Single layers and their calculated band gap, electron affinity and ionisation energy

The table below lists the band gap, electron affinity and ionisation energy of 8 single layers, calculated at the PBE+D3 level with Quantum ESPRESSO. The geometries were taken from earlier relaxations performed with PBE.

| crystal | band gap (eV) | electron affinity (eV) | ionisation energy (eV) |
|---|---|---|---|
| BiSbSe3 | 0.64 | 5.0 | 5.6 |
| BiSbTe3 | 0.77 | 4.4 | 5.2 |
| MgSbSe3 | 1.12 | 4.9 | 6.0 |
| Bi2SeS2 | 1.28 | 3.8 | 5.1 |
| MgSbS3 | 1.49 | 4.9 | 6.4 |
| CdHgBr4 | 2.14 | 4.9 | 7.1 |
| ZnHgCl4 | 2.42 | 5.0 | 7.4 |
| SrBi2O4 | 2.79 | 1.9 | 4.7 |

The band gap ranges from 0.64 eV for BiSbSe3 to 2.79 eV for SrBi2O4. Within this table, the electron affinity and the band gap show no clear relation to each other. For the 4 crystals that contain antimony, the mean band gap amounts to 1.01 eV, whereas the other crystals have a mean of 2.16 eV.